We compute the mean nearest-neighbour distance and density of 11 crystals of space group R-3m with PBEsol, using VASP 6.6.1, and collect the results in the table below. We derive the mean atomic mass from each formula, independently of the calculations.

```
crystal	mean atomic mass (u)	mean nearest-neighbour distance (Å)	density (g/cm³)
La2BiSb	152.1	3.2409	7.353
Rb2KAu3Sb2	130.6	3.0473	6.858
NiPt	126.9	2.6033	16.212
TaAlW2Mo4	119.9	2.6989	12.782
CdSn2As2	99.9	2.7801	6.908
FeRu	78.5	2.5599	10.751
AlRh	64.9	2.5651	7.812
La2AlFeO6	45.7	2.0410	6.939
ZrTiO4	33.8	2.0878	5.628
LiNbN2	32.0	2.1292	5.209
Li4CdP2	28.9	2.4696	2.570
```

With 3.2409 Å, La2BiSb reaches the largest mean nearest-neighbour distance of the set. La2AlFeO6 marks the other end with 2.0410 Å. The mean nearest-neighbour distance and the mean atomic mass follow a common trend: where the mean nearest-neighbour distance is larger, the mean atomic mass is usually higher too.

Compared with La2AlFeO6, Li4CdP2 has a larger mean nearest-neighbour distance (2.4696 Å against 2.0410 Å), yet a lower mean atomic mass (28.9 u against 45.7 u), contrary to the trend. The trend also fails for CdSn2As2 relative to NiPt. For CdSn2As2 we obtain a mean nearest-neighbour distance of 2.7801 Å and a mean atomic mass of 99.9 u, and for NiPt the values are 2.6033 Å and 126.9 u. Thus CdSn2As2 has the larger mean nearest-neighbour distance but the lower mean atomic mass. Although the mean nearest-neighbour distance of NiPt (2.6033 Å) is close to that of AlRh (2.5651 Å), their mean atomic mass differs clearly, at 126.9 u and 64.9 u.